## Films that contain antimony: minimum direct gap and ionisation energy

We calculated the minimum direct gap and ionisation energy of 7 films that contain antimony with PBEsol+D3(BJ), using SIESTA 5.4.2. The table shows the results. The calculations used crystal structures that had been relaxed beforehand with PBEsol.

| crystal | crystal structure | film | minimum direct gap (eV) | ionisation energy (eV) |
|---|---|---|---|---|
| Sb2O3(001) | Pccn | 5.4 Å | 0.416 | 5.868 |
| Al3SbAs2(100) | Imm2 | 8.3 Å | 1.249 | 5.098 |
| Al2B2SbAs3(010) | Cm | 7.4 Å | 0.877 | 4.859 |
| AlGa2Sb3(100) | Imm2 | 4.3 Å | 1.391 | 4.827 |
| In5Sb3AsP(11-20) | R3m | 6.7 Å | 0.536 | 4.722 |
| Ga4InSb4P(010) | Cm | 8.6 Å | 0.755 | 4.580 |
| Ga2InSb2P(100) | I-4m2 | 4.3 Å | 0.417 | 4.459 |

The minimum direct gap does not follow the ionisation energy in any clear way for these crystals. Among these crystals, the ionisation energy is highest for Sb2O3(001) (5.868 eV) and lowest for Ga2InSb2P(100) (4.459 eV). Grouping the crystals shows that the 3 which contain indium reach a mean ionisation energy of 4.587 eV, against 5.163 eV for the others. A similar ionisation energy does not mean a similar minimum direct gap here: Al2B2SbAs3(010) and AlGa2Sb3(100) have 4.859 eV and 4.827 eV, but 0.877 eV and 1.391 eV.